Here we collect 9 films with (11-20) faces that contain lead. For each one the table gives the band gap and mean nearest-neighbour distance, calculated with LDA using CP2K 2026.2.

\begin{tabular}{lrrrr}
\hline
crystal & crystal structure & film & band gap (eV) & mean nearest-neighbour distance (Å) \\
\hline
CdPbSeS(11-20) & R3m & 6.0 Å & 1.23 & 2.5275 \\
SnPbTeS(11-20) & R3m & 4.3 Å & 1.09 & 2.6993 \\
GePbTe2(11-20) & – & 8 Å, Pb at the surface & 0.49 & 2.8841 \\
Pb2SeS(11-20) & R3m & 6.3 Å & 0.45 & 2.6380 \\
SnPbTeSe(11-20) & R3m & 6.6 Å & 0.33 & 2.7555 \\
Ge3Pb2Te5(11-20) & – & 10 Å, Pb at the surface & 0.23 & 2.8134 \\
In2HgPb(11-20) & – & 7 Å, Pb at the surface & 0.00 & 2.9759 \\
SiGePbC(11-20) & P3m1 & 5.7 Å & 0.00 & 2.0372 \\
SiGe2Pb(11-20) & P3m1 & 6.3 Å & 0.00 & 2.4563 \\
\hline
\end{tabular}

The mean band gap is 0.92 eV for the 3 crystals that contain sulfur and 0.17 eV for all others. Knowing the mean nearest-neighbour distance of one of these crystals tells you little about its band gap.